## A look at minimum direct gaps in crystals that contain molybdenum

None of the numbers below were measured. The minimum direct gaps of these 6 crystals that contain molybdenum were calculated with rev-vdW-DF2 in VASP 6.6.1. The structures themselves were not relaxed in these calculations. That step had been done earlier with rVV10. Unlike the other properties, the mean atomic mass needs no calculation beyond simple arithmetic, since it comes straight from the formula.

<table>
<tr><th>crystal</th><th>structure</th><th>minimum direct gap (eV)</th><th>mean atomic mass (u)</th></tr>
<tr><td>Mo3Te5Se</td><td>R3</td><td>0.31</td><td>111.6</td></tr>
<tr><td>Mo2TeS3</td><td>P3m1</td><td>0.76</td><td>69.3</td></tr>
<tr><td>WMo3Te4Se4</td><td>Imm2</td><td>0.94</td><td>108.2</td></tr>
<tr><td>W2MoS6</td><td>Cm</td><td>1.51</td><td>72.9</td></tr>
<tr><td>WMo3O12</td><td>Pm</td><td>2.32</td><td>41.5</td></tr>
<tr><td>WMoO6</td><td>Pm</td><td>2.36</td><td>47.0</td></tr>
</table>

No crystal in the table exceeds the minimum direct gap of WMoO6, at 2.36 eV, and none falls below that of Mo3Te5Se, at 0.31 eV. Crystals with a larger minimum direct gap tend to have a lower mean atomic mass, though not in every case. The trend does not hold for WMo3Te4Se4 and Mo2TeS3. With 0.94 eV against 0.76 eV, WMo3Te4Se4 is the one whose minimum direct gap is larger, but its mean atomic mass is higher (108.2 u against 69.3 u). The 3 crystals that contain tellurium have a mean minimum direct gap of 0.67 eV, compared with 2.06 eV for the rest.